Here we compare 10 crystals of space group R3. We calculate their longitudinal speed of sound, density, linear thermal expansion coefficient at 300 K and lattice parameter a with PET-OMAD-S, using UPET 0.3.1.

| crystal | longitudinal speed of sound (km/s) | density (g/cm³) | linear thermal expansion at 300 K (×10⁻⁶/K) | a (Å) |
|---|---|---|---|---|
| Al3GaO6 | 9.396 | 4.63 | 6.34 | 4.833 |
| Mg2SiGeO6 | 8.651 | 4.37 | 7.12 | 4.861 |
| Co3NiSi4 | 7.370 | 6.78 | 9.36 | 6.203 |
| Co4Si3Ge | 6.921 | 7.49 | 9.63 | 6.257 |
| Co3PtSi4 | 6.158 | 8.79 | 9.99 | 6.335 |
| Co3PdSi4 | 6.793 | 7.24 | 10.21 | 6.309 |
| Ca3Ga3Ge2SnH3 | 4.449 | 4.64 | 18.13 | 7.239 |
| Sr3Ga3Si2GeH3 | 4.662 | 4.59 | 18.42 | 7.214 |
| Sr3Ga3SiGe2H3 | 4.435 | 4.88 | 19.02 | 7.242 |
| Ca3Ga3GeSn2H3 | 4.199 | 4.77 | 19.23 | 7.371 |

The linear thermal expansion coefficient at 300 K is largest for Ca3Ga3GeSn2H3 and smallest for Al3GaO6: 19.23 ×10⁻⁶/K against 6.34 ×10⁻⁶/K. On the whole, the crystals with the higher longitudinal speed of sound have the smaller linear thermal expansion coefficient at 300 K. Compare Co3PdSi4 and Co3PtSi4. The longitudinal speed of sound of Co3PdSi4 is higher, 6.793 km/s against 6.158 km/s, but its linear thermal expansion coefficient at 300 K is larger: 10.21 ×10⁻⁶/K against 9.99 ×10⁻⁶/K. In the series Co3NiSi4 9.36 ×10⁻⁶/K, Co3PdSi4 10.21 ×10⁻⁶/K, Co3PtSi4 9.99 ×10⁻⁶/K, one element moves down a group, but the linear thermal expansion coefficient at 300 K neither rises nor falls all the way. If we take the 4 crystals that contain hydrogen, their linear thermal expansion coefficient at 300 K averages 18.70 ×10⁻⁶/K. The rest average 8.78 ×10⁻⁶/K.